### Table of distance to the site's neighbours, change in volume per atom and substitution energy for point defects in crystals that contain aluminium

The following table gives distance to the site's neighbours, change in volume per atom and substitution energy for 11 point defects in crystals that contain aluminium, as calculated by UPET at the PET-OMat-S level.

\begin{tabular}{lrrrrr}
\hline
crystal & crystal structure & defect & mean distance to neighbours (Å) & change in volume (\%) & substitution energy (eV) \\
\hline
AlGaO3 & C2/m & Pb-doped, cell of 30 atoms & 2.1499 & 5.445 & 7.098 \\
Al4C3 & R-3m & Hg-doped, cell of 28 atoms & 2.2716 & 3.509 & 5.298 \\
AlInCu2O4 & P-3m1 & Zn-doped, cell of 32 atoms & 2.1681 & 2.324 & 3.632 \\
Al2CoAg & P4/mmm & Pb-doped, cell of 32 atoms & 2.6973 & 3.897 & 2.427 \\
Al4CuRu & I422 & Ag-doped, cell of 24 atoms & 2.6540 & -0.019 & 2.029 \\
ScAl2GaN4 & Pm & Zn-doped, cell of 32 atoms & 2.0396 & 0.689 & 1.885 \\
LaAl2Ge2 & P-3m1 & Ba-doped, cell of 30 atoms & 3.2335 & 1.747 & 0.819 \\
Al5Cu2 & P-1 & Si-doped, cell of 35 atoms & 2.7230 & -0.506 & 0.544 \\
Al3Ga3Sb4As2 & Cm & Cd-doped, cell of 24 atoms & 2.7408 & 1.308 & 0.526 \\
ScAlN2 & P-3m1 & Ti-doped, cell of 48 atoms & 2.1349 & -0.878 & 0.223 \\
Al5Ga2As7 & C2 & Mg-doped, cell of 28 atoms & 2.5995 & 1.108 & 0.190 \\
\hline
\end{tabular}

A higher substitution energy mostly goes with a larger change in volume per atom. The tendency does not hold for Ag-doped Al4CuRu compared with Cd-doped Al3Ga3Sb4As2. Although Ag-doped Al4CuRu has the higher substitution energy (2.029 eV, against 0.526 eV for Cd-doped Al3Ga3Sb4As2), its change in volume per atom of −0.019 % is smaller than the 1.308 % of Cd-doped Al3Ga3Sb4As2. Likewise, Si-doped Al5Cu2 (substitution energy 0.544 eV, change in volume per atom −0.506 %) and Mg-doped Al5Ga2As7 (substitution energy 0.190 eV, change in volume per atom 1.108 %) do not follow the tendency: Si-doped Al5Cu2 has the higher substitution energy, but its change in volume per atom is smaller. Among the crystals listed, change in volume per atom is largest for Pb-doped AlGaO3 and smallest for Ti-doped ScAlN2, with 5.445 % and −0.878 % respectively. The defect energies assume neutral defects and exchange of atoms with the pure elements.